This memo covers 18 crystals that contain zinc. Their formation energy, maximum zone-centre phonon frequency without LO shift and mean nearest-neighbour distance come from MACE-MPA-0 calculations run in MACE and are given in the table that follows.

```
crystal        structure  formation energy (eV/atom)  max. phonon at Γ, no LO shift (cm⁻¹)  mean nearest-neighbour distance (Å)
ZnO                  R3m                       −1.57                                 509.2                                 2.00
ZnCuPb2O4         P4/mmm                       −0.99                                 714.0                                 2.05
Zn3SnO4           P4/mmm                       −1.15                                 498.5                                 2.12
Mg3Zn2O5            R-3m                       −2.27                                 565.2                                 2.13
ZnCuN       half-Heusler                        0.48                                 169.6                                 2.23
MgZn2CdS4           P3m1                       −0.90                                 345.6                                 2.41
ZnSnS2                Pm                       −0.51                                 282.2                                 2.43
Zn5PbSe3S3          P3m1                       −0.67                                 311.5                                 2.45
Zn2Hg2SnS5          Imm2                       −0.40                                 295.9                                 2.46
CaZn2HgS4           P3m1                       −0.85                                 337.5                                 2.46
ZnSe         zinc blende                       −0.73                                 191.1                                 2.49
Zn3FeNi3Ge          P4mm                       −0.10                                 228.6                                 2.52
ZnHgSe2           Pna2_1                       −0.46                                 194.9                                 2.54
ZnNi3Ru2          P4/mmm                        0.03                                 225.2                                 2.57
ZnCdHgSe3           P3m1                       −0.50                                 199.3                                 2.59
YbZnS2              R-3m                       −1.30                                 295.6                                 2.65
Zn5PbTe5Se          P3m1                       −0.46                                 184.2                                 2.68
ZnCdTe2              R3m                       −0.48                                 157.8                                 2.74
```

The highest formation energy in the table belongs to ZnCuN, and the lowest formation energy belongs to Mg3Zn2O5. In most rows, a higher maximum zone-centre phonon frequency without LO shift is paired with a lower formation energy. Treat this as a tendency, not a rule. Zn2Hg2SnS5 and ZnSe go against this tendency. The maximum zone-centre phonon frequency without LO shift of Zn2Hg2SnS5 (295.9 cm⁻¹) is higher than that of ZnSe (191.1 cm⁻¹), yet its formation energy (−0.40 eV/atom) is higher than the formation energy of ZnSe (−0.73 eV/atom). Averaged over the 4 crystals that contain oxygen, the formation energy is −1.50 eV/atom, compared with −0.49 eV/atom for the remaining crystals.